# Calculated density and volume per atom of crystals of space group P3m1

For 11 crystals of space group P3m1, the density and volume per atom were calculated with GPAW 26.7.0 at the LDA level and are given in the table. The mean atomic mass given in the table is obtained from the formula, not from the calculations.

```
crystal     mean atomic mass (u)  density (g/cm³)  volume per atom (Å³)
HgZnTe2                    130.3            7.259                  29.8
Cd4TeS3                     84.2            5.420                  25.8
AlGaIn4As6                  83.8            5.444                  25.6
SiGe3Sn2                    80.6            5.266                  25.4
Si3Ge4Sn                    61.7            4.559                  22.5
WMoTe2S2                    99.9            8.310                  20.0
W2MoS6                      72.9            7.127                  17.0
Al3P2N                      26.2            2.630                  16.5
NbGeC2                      47.4            6.205                  12.7
Si2C                        22.7            3.143                  12.0
ScAl2GaN4                   28.1            4.082                  11.4
```

The largest volume per atom in the table is that of HgZnTe2, 29.8 Å³, and the smallest is that of ScAl2GaN4, 11.4 Å³. Crystals with a larger volume per atom mostly also have a higher mean atomic mass. This does not hold for AlGaIn4As6 and WMoTe2S2: AlGaIn4As6 has the larger volume per atom of the two, 25.6 Å³ compared with 20.0 Å³, while its mean atomic mass of 83.8 u is lower than the 99.9 u of WMoTe2S2. The 3 crystals that contain tellurium have a mean volume per atom of 25.2 Å³. For the others, the mean is 17.9 Å³.